Listed below are 17 crystals of space group R-3m together with their elastic constant C13 and elastic constant C33. These values were obtained from PET-OMAD-S calculations in UPET 0.3.1. The mean atomic mass is not a calculated result. It follows directly from the chemical formula.

| crystal | C13 (GPa) | mean atomic mass (u) | C33 (GPa) |
|---|---|---|---|
| W2SiC | 201.2 | 101.94 | 507 |
| AgBiS2 | 52.8 | 95.24 | 80 |
| ZrVN2 | 208.8 | 42.55 | 391 |
| NaAu4Sb2 | 28.7 | 150.63 | 30 |
| TiTaGe2 | 110.2 | 93.52 | 176 |
| SrNiF6 | 38.4 | 32.54 | 150 |
| Hf2Ti2VN5 | 190.8 | 57.37 | 407 |
| Nb5C2N3 | 219.8 | 53.06 | 405 |
| AuPd4 | 143.4 | 124.53 | 268 |
| KN3 | 15.4 | 20.28 | 44 |
| MgHgO2 | 56.1 | 64.22 | 403 |
| NaHF2 | 26.9 | 15.50 | 92 |
| Ta4VC5 | 219.3 | 83.48 | 458 |
| YTaC2 | 114.0 | 73.47 | 418 |
| Y2ScInN4 | 87.9 | 49.20 | 311 |
| HgPbTe2 | 36.4 | 165.75 | 63 |
| MgCN2 | 62.9 | 16.08 | 371 |

At 219.8 GPa, the elastic constant C13 of Nb5C2N3 is the highest in this set. That of KN3, at 15.4 GPa, is the lowest. In general, crystals with a higher elastic constant C13 also have a higher elastic constant C33, although the relation is not strict. One exception is ZrVN2, compared with YTaC2. Although the elastic constant C13 of ZrVN2 is higher (208.8 GPa against 114.0 GPa), its elastic constant C33 (391 GPa) is lower than that of YTaC2 (418 GPa). A mean elastic constant C13 of 206.3 GPa is obtained for the 3 crystals that contain vanadium, against 85.3 GPa for all others.